On the mean nearest-neighbour distance and density of states near the Fermi level of films that contain ruthenium

We calculated the mean nearest-neighbour distance and density of states near the Fermi level of 9 films that contain ruthenium with r2SCAN, running the unnamed code, and the values are set out in the table below.

| crystal | crystal structure | film | mean nearest-neighbour distance (Å) | DOS within 0.2 eV of the Fermi level (states/eV per atom) |
|---|---|---|---|---|
| ThRu2B2(001) | Fddd | 10.0 Å | 2.1957 | 0.3 |
| NiRuSiSn(100) | Pmn2_1 | 5.5 Å | 2.3355 | 0.5 |
| LuRu2Si2(100) | I4/mmm | 4.2 Å | 2.4556 | 1.0 |
| RuSi(110) | CsCl type | 6.1 Å | 2.4854 | 0.5 |
| Al3CoRhRu(010) | Amm2 | 8.3 Å | 2.4975 | 0.5 |
| Al2RhRu(110) | P4/mmm | 4.2 Å | 2.5285 | 0.8 |
| TiAl5Ru6(010) | Cmmm | 19.0 Å | 2.5731 | 0.8 |
| TaNb2Ru4W(010) | – | 12 Å, W at the surface | 2.5966 | 0.8 |
| PtRu2(010) | Immm | 7.6 Å | 2.5996 | 1.4 |

Of all the crystals listed, PtRu2(010) had the largest mean nearest-neighbour distance and ThRu2B2(001) the smallest. As a tendency, the density of states near the Fermi level increased along with the mean nearest-neighbour distance across the table. An exception was found in Al3CoRhRu(010) and LuRu2Si2(100). Although the mean nearest-neighbour distance was larger for Al3CoRhRu(010) (2.4975 Å) than for LuRu2Si2(100) (2.4556 Å), the density of states near the Fermi level of Al3CoRhRu(010) was lower: 0.5 states/eV per atom against 1.0 states/eV per atom. The crystals TaNb2Ru4W(010) and PtRu2(010) had nearly the same mean nearest-neighbour distance, 2.5966 Å and 2.5996 Å, but clearly different values of the density of states near the Fermi level: 0.8 states/eV per atom and 1.4 states/eV per atom.